## Films that contain aluminium, calculated density of states near the Fermi level and work function

The density of states near the Fermi level and work function below were calculated for 17 films that contain aluminium with PBE, using GPAW.

| crystal | crystal structure | film | DOS within 0.2 eV of the Fermi level (states/eV per atom) | work function (eV) |
|---|---|---|---|---|
| Ba2Ca3Al5Si5(11-20) | – | 10 Å, Ba at the surface | 0.433 | 3.1 |
| Al2WMoSi2(100) | – | 8 Å, Al at the surface | 0.774 | 3.3 |
| BaZn2Al2(100) | – | 9 Å, Zn at the surface | 0.564 | 3.3 |
| Nb2AlC(11-20) | P6_3/mmc | 7.8 Å | 0.637 | 3.5 |
| CaAl2C2(110) | P2/m | 7.5 Å | 0.284 | 3.6 |
| AlIn6(100) | – | 12 Å, In at the surface | 0.500 | 3.9 |
| Ti2AlGa(110) | P4/mmm | 6.0 Å | 1.247 | 4.1 |
| AlAg(100) | P2/m | 13.5 Å | 0.340 | 4.2 |
| TiAl(101) | P4/mmm | 13.9 Å | 1.120 | 4.3 |
| TaAl2Ni(100) | I-4m2 | 5.7 Å | 0.738 | 4.3 |
| Al9Ir2(001) | P2_1/c | 8.7 Å | 0.329 | 4.4 |
| Al4Cu(001) | C2/m | 5.9 Å | 0.409 | 4.4 |
| Al2Ni3Sn(11-20) | – | 8 Å, Sn at the surface | 0.720 | 4.4 |
| BeAl2Ni3(010) | – | 12 Å, Al at the surface | 0.501 | 4.6 |
| TiAl4(001) | Immm | 14.0 Å | 0.837 | 4.6 |
| AlPt(110) | CsCl type | 15.3 Å | 0.375 | 4.7 |
| ScAlSb2(001) | – | 12 Å, Al at the surface | 0.424 | 5.1 |

Density of states near the Fermi level ranges from 0.284 states/eV per atom for CaAl2C2(110) to 1.247 states/eV per atom for Ti2AlGa(110). Here work function says little about density of states near the Fermi level. Averaged over the 3 crystals that contain titanium, the density of states near the Fermi level is 1.068 states/eV per atom. Over the remaining crystals it is 0.502 states/eV per atom.